We calculated the substitution energy and maximum gap near the Fermi level of 12 lead-doped crystals with r2SCAN, running the calculations in the unnamed code. The table gathers the results.

| crystal | crystal structure | defect | substitution energy (eV) | max. gap near the Fermi level (eV) |
|---|---|---|---|---|
| Sc3GaO6 | R-3 | Pb-doped, cell of 40 atoms | 8.3 | 2.19 |
| CaF2 | fluorite | Pb-doped, cell of 48 atoms | 5.3 | 6.53 |
| AlGa2N3 | P6_3mc | Pb-doped, cell of 36 atoms | 4.6 | 1.27 |
| Al2Ga4P5N | C2 | Pb-doped, cell of 36 atoms | 3.0 | 0.50 |
| Sc2InN3 | P-3m1 | Pb-doped, +3% biaxial strain in the (0001) plane, cell of 24 atoms | 2.8 | 0.85 |
| NaSrIn3P4 | P-43m | Pb-doped, cell of 36 atoms | 2.8 | 0.54 |
| Zn2AlCuTe4 | I-42m | Pb-doped, cell of 40 atoms | 1.5 | 1.01 |
| BaCu2O2 | I4_1/amd | Pb-doped, cell of 30 atoms | 1.1 | 0.27 |
| Ga2Te5 | I4/m | Pb-doped, cell of 56 atoms | 1.0 | 0.55 |
| ZnGeAs2 | I-42d | Pb-doped, cell of 40 atoms | 0.6 | 0.47 |
| Zn2GeSnAs4 | I-4 | Pb-doped, cell of 40 atoms | 0.6 | 0.37 |
| Bi2TeO2 | I4/mmm | Pb-doped, cell of 25 atoms | −0.2 | 0.30 |

For maximum gap near the Fermi level, the table runs from 0.27 eV for Pb-doped BaCu2O2 up to 6.53 eV for Pb-doped CaF2. As a rough rule, crystals with a higher substitution energy also tend to have a larger maximum gap near the Fermi level. The trend breaks for Pb-doped Al2Ga4P5N and Pb-doped Zn2AlCuTe4: Pb-doped Al2Ga4P5N has a higher substitution energy (3.0 eV, against 1.5 eV for Pb-doped Zn2AlCuTe4), but the maximum gap near the Fermi level of Pb-doped Al2Ga4P5N is smaller, at 0.50 eV against 1.01 eV. These are neutral defects. Their energies are for exchanging atoms with the pure elements.